### Volume per atom and elastic constant C33 of crystals that contain aluminium

This file covers 19 crystals that contain aluminium. Their volume per atom and elastic constant C33 are results of calculations with EAM in LAMMPS 22 Jul 2025, not measured values. The column of mean atomic mass is computed from composition, not from the calculations.

| crystal | volume per atom (Å³) | C33 (GPa) | mean atomic mass (u) |
|---|---|---|---|
| Al2Co5Pt (R-3m) | 12.278 | 316.99 | 68.0 |
| AlCu2Pt (R3m) | 12.817 | 257.23 | 87.3 |
| AlCu2Pt (R-3m) | 12.950 | 230.51 | 87.3 |
| AlCoAg (P3m1) | 14.932 | 213.08 | 64.6 |
| AlCoAg2 (R-3m) | 15.451 | 212.28 | 75.4 |
| Al5CoNi4 (P4/m) | 11.430 | 207.56 | 42.9 |
| AlCuPt2 (P3m1) | 14.272 | 195.28 | 120.2 |
| Al3CoNi (R3m) | 13.140 | 180.80 | 39.7 |
| Al2Cu3Ag (P3m1) | 14.543 | 161.87 | 58.7 |
| AlFeCu3Pd3 (P-4m2) | 13.687 | 159.31 | 74.1 |
| Al5Ag2 (R-3m) | 16.676 | 136.14 | 50.1 |
| TiAl2Cu (R3m) | 15.923 | 134.58 | 41.3 |
| TaAl5CuW (P4/mmm) | 16.077 | 133.65 | 70.4 |
| Al5Ag3 (P4/mmm) | 16.712 | 123.04 | 57.3 |
| Al4Pt (I4/mmm) | 15.779 | 119.33 | 60.6 |
| TaAl10W (P312) | 16.850 | 106.44 | 52.9 |
| Ti2Al3 (R-3m) | 17.319 | 103.73 | 35.3 |
| TaAl6Cu (P4/mmm) | 16.020 | 93.36 | 50.8 |
| TiAlCu2 (P4/mmm) | 14.576 | 85.31 | 50.5 |

Al2Co5Pt shows the highest elastic constant C33 in the set, 316.99 GPa, while TiAlCu2 shows the lowest, 85.31 GPa. Across the table, the volume per atom mostly falls as the elastic constant C33 rises, though not in every case.

The tendency does not hold for Al5Ag2 and TiAlCu2. Although the elastic constant C33 of Al5Ag2 is higher (136.14 GPa compared with 85.31 GPa), its volume per atom, 16.676 Å³, is larger than that of TiAlCu2, 14.576 Å³. A further exception concerns AlCoAg2 and AlFeCu3Pd3. AlCoAg2 has the higher elastic constant C33 (212.28 GPa against 159.31 GPa), yet its volume per atom is larger (15.451 Å³ against 13.687 Å³). Separating the 5 crystals that contain cobalt from the others gives mean values of the elastic constant C33 of 226.14 GPa and 145.70 GPa, respectively.